Comparison of crystals of space group P4mm that contain oxygen by calculated mean nearest-neighbour distance and density

The mean nearest-neighbour distance and density of 15 crystals of space group P4mm that contain oxygen are listed in the table below. All values were calculated with rev-vdW-DF2 in VASP 6.6.1.

```
crystal     mean nearest-neighbour distance (Å)  density (g/cm³)
LiGaO2                                     1.90            3.320
MgCu3O4                                    1.95            4.700
VSbO3                                      1.99            6.052
CdCu2Ge3O6                                 2.04            5.598
LaFeO3                                     2.04            6.634
Mg2CdCuO4                                  2.05            5.363
LiBiO2                                     2.06            7.291
CdCu2Sn3O6                                 2.11            6.357
ZnGe2Sn3O6                                 2.13            5.547
CuSn3O4                                    2.14            5.996
CdCu2Pb3O6                                 2.15            8.389
ZnCd2Sn3O6                                 2.19            5.968
YAuO2                                      2.30            9.379
SnPbBr2O2                                  2.54            6.935
La2SnPbO2                                  2.65            7.453
```

A broad positive relation between density and mean nearest-neighbour distance is seen: the crystals with a higher density mostly show a larger mean nearest-neighbour distance. An exception to this tendency is provided by LiBiO2 and ZnCd2Sn3O6: LiBiO2 has the higher density of the two (7.291 g/cm³ against 5.968 g/cm³), yet its mean nearest-neighbour distance (2.06 Å) is smaller than that of ZnCd2Sn3O6 (2.19 Å).

In the comparison of LaFeO3 with ZnGe2Sn3O6, a similar deviation is observed. The higher density is found for LaFeO3, with 6.634 g/cm³ against 5.547 g/cm³, while the mean nearest-neighbour distance of LaFeO3, 2.04 Å, is smaller than the 2.13 Å calculated for ZnGe2Sn3O6. The mean nearest-neighbour distance is largest for La2SnPbO2 (2.65 Å) and smallest for LiGaO2 (1.90 Å). The mean nearest-neighbour distance grows monotonically as one element is moved down its group: CdCu2Ge3O6 2.04 Å, CdCu2Sn3O6 2.11 Å, CdCu2Pb3O6 2.15 Å.